### Computed outward shift of the neighbours and maximum shift of a host atom across point defects in crystals that contain gallium

The table lists outward shift of the neighbours and maximum shift of a host atom for 11 point defects in crystals that contain gallium, calculated with PBEsol in VASP.

| crystal | crystal structure | defect | mean outward shift of neighbours (Å) | max. shift of a host atom (Å) |
|---|---|---|---|---|
| GaBSb2 | R3m | Sb vacancy (next to 3 B and 1 Ga), cell of 27 atoms | −0.818 | 2.896 |
| Al6GaSb2As5 | R3m | Al vacancy (site 2 of 6), cell of 41 atoms | −0.386 | 0.436 |
| Al2Ga2InSb5 | R3m | Sb vacancy (next to 1 Ga and 3 In), cell of 29 atoms | −0.427 | 0.641 |
| Al2Ga2Sb3As | Pm | Ga-on-Sb antisite (site 1 of 3), cell of 32 atoms | −0.145 | 0.228 |
| AlGaSbP | P3m1 | P vacancy, cell of 35 atoms | −0.516 | 1.843 |
| AlGa5P6 | P3m1 | Ga vacancy (site 4 of 5), cell of 35 atoms | −0.230 | 0.271 |
| Ga2PN | R3m | N-on-P antisite, cell of 28 atoms | −0.268 | 0.278 |
| Al2Ga3Sb5 | R3m | Sb-on-Ga antisite (site 1 of 3), cell of 30 atoms | 0.257 | 0.279 |
| Al2GaIn2P5 | Cm | P-on-In antisite (site 2 of 2), cell of 30 atoms | −0.089 | 0.223 |
| Ga2AsP | P-4m2 | Ga vacancy (next to 4 P), cell of 31 atoms | −0.158 | 0.171 |
| Al2GaAs2P | P3m1 | As vacancy (next to 3 Al and 1 Ga), cell of 23 atoms | −0.213 | 0.618 |

The largest maximum shift of a host atom belongs to the Sb vacancy in GaBSb2 (2.896 Å), the smallest to the Ga vacancy in Ga2AsP (0.171 Å). Crystals with a larger outward shift of the neighbours tend to have a smaller maximum shift of a host atom. Exceptions exist, among them the Sb-on-Ga antisite in Al2Ga3Sb5 and the Ga vacancy in Ga2AsP. The outward shift of the neighbours of the Sb-on-Ga antisite in Al2Ga3Sb5 is larger (0.257 Å versus −0.158 Å), while its maximum shift of a host atom is larger (0.279 Å versus 0.171 Å).